Comparing density of states near the Fermi level and work function across films that contain tantalum

We use SIESTA with PBE to calculate the density of states near the Fermi level and work function of 10 films that contain tantalum. The table shows the results. For the geometry, we rely on a prior relaxation with PBEsol.

<table>
<tr><th>crystal</th><th>crystal structure</th><th>film</th><th>DOS within 0.2 eV of the Fermi level (states/eV per atom)</th><th>work function (eV)</th></tr>
<tr><td>Ta5Ge6As4(0001)</td><td>–</td><td>11 Å, As at the surface</td><td>0.303</td><td>4.26</td></tr>
<tr><td>Ta3Nb2C5(001)</td><td>–</td><td>11 Å, Nb at the surface</td><td>0.318</td><td>3.47</td></tr>
<tr><td>TiTaSi2Ge2(100)</td><td>C2</td><td>4.3 Å</td><td>0.464</td><td>4.19</td></tr>
<tr><td>Ta3CN2(010)</td><td>Amm2</td><td>9.2 Å</td><td>0.477</td><td>4.10</td></tr>
<tr><td>TaN(11-20)</td><td>WC type</td><td>8.8 Å</td><td>0.502</td><td>4.10</td></tr>
<tr><td>Ta2WSi6(001)</td><td>C222</td><td>13.0 Å</td><td>0.586</td><td>3.88</td></tr>
<tr><td>Ta2C(10-10)</td><td>CdI2 type</td><td>13.4 Å</td><td>0.602</td><td>3.15</td></tr>
<tr><td>Ti3Ta2Si10(001)</td><td>–</td><td>11 Å, Ta at the surface</td><td>0.716</td><td>4.00</td></tr>
<tr><td>Ta7Ge2C5(11-20)</td><td>–</td><td>11 Å, Ge at the surface</td><td>0.763</td><td>4.66</td></tr>
<tr><td>TaWC(11-20)</td><td>P3m1</td><td>4.6 Å</td><td>0.799</td><td>3.47</td></tr>
</table>

The work function does not follow the density of states near the Fermi level in any clear way here. TaWC(11-20) has the highest density of states near the Fermi level in the table (0.799 states/eV per atom), and Ta5Ge6As4(0001) has the lowest density of states near the Fermi level (0.303 states/eV per atom).